Scope: 11 point defects in crystals that contain antimony. Quantities: distance to the site's neighbours, change in volume per atom and substitution energy. All were calculated with PBEsol in VASP 6.6.1.

| crystal | crystal structure | defect | mean distance to neighbours (Å) | change in volume (%) | substitution energy (eV) |
|---|---|---|---|---|---|
| GaB3SbAs3 | Pmm2 | Zn-doped, cell of 32 atoms | 2.430 | 2.3 | -0.4 |
| AlGaSbAs | Pmm2 | Sn-doped, cell of 32 atoms | 2.742 | 2.0 | 0.8 |
| SbSeBr | Pnma | I-doped, cell of 24 atoms | 3.129 | 1.2 | 0.3 |
| GaBSb2 | R3m | Se-doped, cell of 28 atoms | 2.603 | 0.5 | 0.8 |
| LaPtSb | half-Heusler | Cd-doped, cell of 24 atoms | 3.015 | 0.3 | 1.8 |
| AlGaIn2Sb4 | R3m | Zn-doped, cell of 32 atoms | 2.638 | -0.6 | 0.3 |
| FeSbO3 | R3c | Pb-doped, cell of 30 atoms | 2.509 | -0.9 | 0.5 |
| KSb | P2_1/c | Sr-doped, cell of 32 atoms | 3.658 | -1.0 | -0.3 |
| K3SbTe4 | I-43m | As-doped, cell of 32 atoms | 2.558 | -1.4 | 1.6 |
| Al2In2SbAs3 | R3m | Si-doped, cell of 32 atoms | 2.513 | -2.0 | 0.4 |
| SbAs3Te5Se | P1 | P-doped, cell of 30 atoms | 2.798 | -2.2 | 0.7 |

There is no clear trend between the change in volume per atom and the substitution energy here.

Note on defects: neutral charge, with atoms exchanged with the pure elements.